Mean nearest-neighbour distance and formation energy of crystals of three elements from calculation

Collected here are the mean nearest-neighbour distance and formation energy of 10 crystals of three elements. None of the values is taken from experiment, since each was obtained in an OFR2 calculation with VASP 6.6.1.

```
crystal            mean nearest-neighbour distance (Å)  formation energy (eV/atom)
CsNbO3 (P4mm)                                     2.11                      -2.571
NbGaO4 (P2/c)                                     1.92                      -2.441
Sr2CaSe3 (P-3m1)                                  3.03                      -2.181
Hf2TlC (P6_3/mmc)                                 2.47                      -0.752
BaW2Se6 (C2/m)                                    2.54                      -0.693
V3MoC2 (P-3m1)                                    2.04                      -0.484
Ni3PtSi8 (Pm-3m)                                  2.36                      -0.352
TiNb3Al12 (Im-3m)                                 2.78                      -0.317
VMo7C4 (P3m1)                                     2.08                      -0.194
MnFe2Co (P4/mmm)                                  2.42                       0.014
```

Sorting the crystals by mean nearest-neighbour distance does not bring their formation energy into any recognizable order. A close match in mean nearest-neighbour distance between CsNbO3 and VMo7C4, 2.11 Å compared with 2.08 Å, does not carry over to the formation energy, which is -2.571 eV/atom for the former and -0.194 eV/atom for the latter.